## Crystals of space group I4/m that contain platinum and their calculated formation energies

For 8 crystals of space group I4/m that contain platinum, the formation energies were calculated with PBEsol, using the unnamed plane-wave code, and are collected in the table that follows. The mean atomic mass requires no calculation of the kind described above, since it is fixed by the formula.

```
crystal    mean atomic mass (u)  formation energy (eV/atom)
Pt4W                      192.8                      −0.293
TaPt4                     192.3                      −0.570
VPt4                      166.3                      −0.378
Ta8Ni3Pt                  151.6                      −0.294
BaPt4Si4                  114.4                      −0.871
Sr2PtTeO6                  59.4                      −1.726
Sr2TiPtO6                  51.4                      −2.439
Ca2TiPtO6                  41.9                      −2.414
```

On the whole, crystals with a higher mean atomic mass also have a higher formation energy. Consider, as a counterexample, TaPt4 and Ta8Ni3Pt. The mean atomic mass is 192.3 u for TaPt4 and 151.6 u for Ta8Ni3Pt, whereas the formation energy is −0.570 eV/atom and −0.294 eV/atom, so the formation energy of TaPt4 is lower despite its higher mean atomic mass. For the 3 crystals that contain oxygen, the mean formation energy amounts to −2.193 eV/atom, compared with −0.481 eV/atom for the remainder of the table. The formation energy is highest for Pt4W, which reaches −0.293 eV/atom, and lowest for Sr2TiPtO6, which has −2.439 eV/atom.